### Band gap, formation energy, effective hole mass and volume per atom across crystals that contain magnesium

The table lists the band gap, formation energy, effective hole mass and volume per atom of 7 crystals that contain magnesium, calculated with BLYP+D3 in SIESTA.

| crystal | structure | band gap (eV) | formation energy (eV/atom) | hole mass (mₑ) | volume per atom (Å³) |
|---|---|---|---|---|---|
| NaLaMg4P4 | P2/m | 1.0 | −1.13 | 0.373 | 22.15 |
| MgSe | wurtzite | 2.9 | −1.57 | 0.585 | 26.14 |
| CsRbMg2I3Br3 | P-6m2 | 3.3 | −2.06 | 1.010 | 38.50 |
| Mg3ZnSO3 | Amm2 | 1.1 | −2.22 | 0.547 | 11.81 |
| NaLaMg4As4 | P2/m | 1.0 | −1.11 | 0.297 | 23.70 |
| Rb2Mg2I3Br3 | P-6m2 | 3.2 | −2.01 | 0.996 | 37.49 |
| NaLaMg4Bi4 | P2/m | 0.6 | −0.62 | 0.177 | 30.50 |

Crystals with a larger effective hole mass mostly have a lower formation energy. Rb2Mg2I3Br3 and Mg3ZnSO3 go against this tendency: Rb2Mg2I3Br3 has the larger effective hole mass (0.996 mₑ against 0.547 mₑ), yet its formation energy is higher (−2.01 eV/atom against −2.22 eV/atom). Mg3ZnSO3 shows the lowest formation energy, −2.22 eV/atom, and NaLaMg4Bi4 the highest, −0.62 eV/atom.